Crystals of four elements: net spin moment per atom outside the frozen 4f shells and band gap on the k-point mesh

The table lists net spin moment per atom outside the frozen 4f shells and band gap on the k-point mesh for 7 crystals of four elements, calculated with r2SCAN in VASP. Structures: relaxed with PBE+U prior to the calculations reported here. A gap below 0.1 eV counts as zero. Mean atomic masses are taken from the formulas, not from the calculations.

```
crystal               net moment per atom, without frozen 4f (μB)  mean atomic mass (u)  gap on the k-point mesh (eV)
Pr2Mn3Sb3O14 (C2/m)                                         0.182                  47.1                           0.8
ErNi6AgO8 (R-3)                                             0.003                  47.2                           0.0
ErFe3B4O12 (R32)                                            0.250                  28.5                           1.6
Ca3TbMn4O12 (Pm)                                            0.649                  34.5                           0.0
PrMnGeO5 (P-1)                                              0.500                  43.6                           1.0
Ba2PrMn3O9 (P-3c1)                                          0.667                  48.3                           0.0
Tb2MnZn2O7 (P-42_1m)                                        0.250                  51.3                           1.1
```

No clear relation between band gap on the k-point mesh and net spin moment per atom outside the frozen 4f shells is seen in this table. Across the table, the net spin moment per atom outside the frozen 4f shells ranges from 0.003 μB for ErNi6AgO8 to 0.667 μB for Ba2PrMn3O9.

Calculations of this kind do not show whether all of these crystals can be made. Some exist only on paper.